## Calculated values of volume per atom and density of states near the Fermi level across crystals of four elements

The table below lists the calculated volume per atom and density of states near the Fermi level of 11 crystals of four elements. All values were obtained with PBEsol in GPAW.

| crystal | volume per atom (Å³) | DOS within 0.2 eV of the Fermi level (states/eV per atom) |
|---|---|---|
| TiGaNiRu (P4mm) | 13.2 | 0.387 |
| Nb2MoSi5Ge (Cm) | 14.3 | 0.270 |
| Ba2ZrSnSe6 (P4/mmm) | 28.8 | 0.400 |
| Ta2CoCuSn2 (P3m1) | 16.3 | 0.737 |
| InAg7AuSn (Pm) | 18.2 | 0.309 |
| Ni3RuSiGe3 (Pm) | 13.2 | 0.271 |
| GeSnPb3C3 (Pm) | 20.7 | 0.177 |
| Zr2VRu3Si3 (Amm2) | 14.8 | 0.631 |
| Sr2CuWO6 (I4/m) | 12.3 | 0.309 |
| NbFeSn2O6 (P4/mmm) | 12.1 | 0.336 |
| TiTaGe2O6 (Fm-3m) | 12.0 | 0.430 |

Sorting the crystals by volume per atom brings no visible order to their density of states near the Fermi level. Of all the entries, Ba2ZrSnSe6 reaches the largest volume per atom, 28.8 Å³, whereas TiTaGe2O6 shows the smallest, 12.0 Å³.